The table below lists the volume per atom, minimum optical phonon frequency, elastic constant C33 and elastic constant C13 of 10 crystals that contain cerium, all calculated with PET-OMat-S in UPET.

```
crystal,volume per atom (Å³),min. optical phonon at Γ (cm⁻¹),C33 (GPa),C13 (GPa)
LaCeAl2Sn2 (P-6m2),26.192,-34,61,39.40
CeIn2As2 (P-3m1),26.783,61,78,28.44
LaCeSb2Te2 (P4mm),30.589,53,83,24.96
CeDyFe2Si2 (P4mm),17.825,97,115,54.71
CeIrAs (P6_3/mmc),20.557,-29,137,74.61
CeGa2Co2 (I4/mmm),16.701,73,138,80.02
Ce2AsN (R-3m),20.658,100,157,72.45
CeYCo6B4 (P6/mmm),10.953,94,290,153.18
CeBC (I4mm),15.865,219,323,6.79
CeHfN2 (P4/mmm),13.791,142,388,108.18
```

As a rough rule in this table, the elastic constant C33 is lower for crystals whose volume per atom is larger, although not every pair follows it. One pair that goes against the trend is LaCeSb2Te2 and LaCeAl2Sn2. The volume per atom is 30.589 Å³ for LaCeSb2Te2 and 26.192 Å³ for LaCeAl2Sn2, while the elastic constant C33 is 83 GPa and 61 GPa, so the elastic constant C33 of LaCeSb2Te2 is higher despite its larger volume per atom. Ce2AsN and CeDyFe2Si2 also go against the trend: Ce2AsN has the larger volume per atom (20.658 Å³ against 17.825 Å³), yet its elastic constant C33 is higher, at 157 GPa compared with 115 GPa for CeDyFe2Si2. As for the phonon table, the negative frequencies are imaginary ones written with a minus sign. Their presence means this form of the structure is not stable. These results do not show whether each crystal can be made in practice, and some of them exist only on paper.